Below are 17 crystals of space group I-42m with their elastic constant C44, elastic constant C33 and mean nearest-neighbour distance. The values come from calculations with PET-OMat-S, run in UPET.

| crystal | C44 (GPa) | C33 (GPa) | mean nearest-neighbour distance (Å) |
|---|---|---|---|
| Re3P | 71.02 | 385.0 | 2.4217 |
| Cr3P | 106.60 | 368.6 | 2.2917 |
| Nb3P | 65.77 | 311.7 | 2.5938 |
| HfCo4Ge6 | 60.25 | 273.8 | 2.3636 |
| AlFe6AsN2 | 63.27 | 247.9 | 2.0124 |
| CaBe3O4 | 51.23 | 126.9 | 1.7527 |
| MgCu2SiS4 | 41.10 | 93.8 | 2.2365 |
| Zn2InCuS4 | 42.54 | 91.5 | 2.3540 |
| Mg2AlCuS4 | 33.00 | 90.1 | 2.3322 |
| Li3BiO4 | 44.77 | 73.8 | 2.0018 |
| AlCd2AgS4 | 25.91 | 69.6 | 2.3895 |
| In2CdSnAs4 | 30.85 | 65.1 | 2.6708 |
| Ag2HgSiTe4 | 18.89 | 49.0 | 2.6710 |
| Ca2GaAgSe4 | 5.50 | 48.5 | 2.5888 |
| CoCu2GeTe4 | 18.19 | 45.4 | 2.5468 |
| CaCu2GeSe4 | 21.64 | 42.4 | 2.4829 |
| Rb3SbSe4 | 2.18 | 13.1 | 2.8615 |

The elastic constant C44 is highest for Cr3P (106.60 GPa) and lowest for Rb3SbSe4 (2.18 GPa). Crystals with a higher elastic constant C33 mostly have a higher elastic constant C44.

MgCu2SiS4 is an exception. Its elastic constant C33 is higher than that of Li3BiO4 (93.8 GPa against 73.8 GPa). But its elastic constant C44 is lower: 41.10 GPa against 44.77 GPa. Among the crystals, 3 contain phosphorus. On average, their elastic constant C44 is 81.13 GPa. The remaining crystals average 32.81 GPa. The results say nothing about whether each crystal can be made. Some of them exist only on paper.